Results for crystals of three elements: density of states near the Fermi level and volume per atom

The table below lists the density of states near the Fermi level and volume per atom of 12 crystals of three elements, calculated with LDA in CP2K.

```
crystal                DOS within 0.2 eV of the Fermi level (states/eV per atom)  volume per atom (Å³)
Zr4Bi4C (I4/mmm)                                                             0.9                  30.8
ZrSnSe4 (P2/m)                                                               0.3                  24.4
ZnCdTe2 (R-3m)                                                               0.5                  24.4
In4As3N (P-43m)                                                              0.1                  24.0
Sc6FeTe2 (P-62m)                                                             1.0                  20.2
NiSnSb (half-Heusler)                                                        0.6                  20.0
NaTiSe2 (R-3m)                                                               0.7                  19.6
CaMnZn (P4/nmm)                                                              0.8                  19.5
ZnSe3N (C2/m)                                                                0.2                  18.9
Zr2SnC (P6_3/mmc)                                                            0.4                  17.2
Mn2SeS (P4mm)                                                                0.6                  16.5
CoHS2 (Cmcm)                                                                 0.2                  13.1
```

Within this set, the density of states near the Fermi level does not follow the volume per atom in any clear way. Of all entries, Sc6FeTe2 shows the highest density of states near the Fermi level and In4As3N the lowest, with values of 1.0 states/eV per atom and 0.1 states/eV per atom.